Calculated values of the formation energy, density and volume per atom follow for 9 crystals that contain gallium. The method is PBE, and the program is VASP.

```
crystal	formation energy (eV/atom)	density (g/cm³)	volume per atom (Å³)
Al2GaSb3 (Cc)	-0.16	4.49	30.17
Ga6SbAsP4 (Cm)	-0.32	4.50	22.73
Ga4SbAsP2 (Amm2)	-0.28	4.70	23.73
AlGaIn2As3N (R3m)	-0.05	5.10	23.02
NaGaInCuO4 (P3m1)	-1.31	5.11	13.61
LiGa6Pd (P4/mmm)	-0.24	5.84	18.88
Ti4TaAlGa4 (C2/m)	-0.39	7.06	15.95
Ga2InAg (C2/m)	0.03	7.32	20.55
TaGaC2 (P3m1)	0.32	8.25	13.83
```

The volume per atom ranges from 13.61 Å³ for NaGaInCuO4 to 30.17 Å³ for Al2GaSb3. In most cases, a crystal whose density is higher has a smaller volume per atom. An exception: Ga2InAg, with a higher density than NaGaInCuO4 (7.32 g/cm³ against 5.11 g/cm³), has a volume per atom of 20.55 Å³, which is larger than the 13.61 Å³ of NaGaInCuO4. The higher density of Ga2InAg comes from its heavier atoms (90.53 u on average, against 41.88 u for NaGaInCuO4). Its volume per atom is larger, but density is mean atomic mass divided by volume per atom, and here the mass ratio is the greater. Of the crystals in the table, 3 contain antimony. Their mean volume per atom is 25.54 Å³, against 17.64 Å³ for the remaining ones. With PBE, calculated volumes tend to be slightly too large. The densities are correspondingly slightly too low.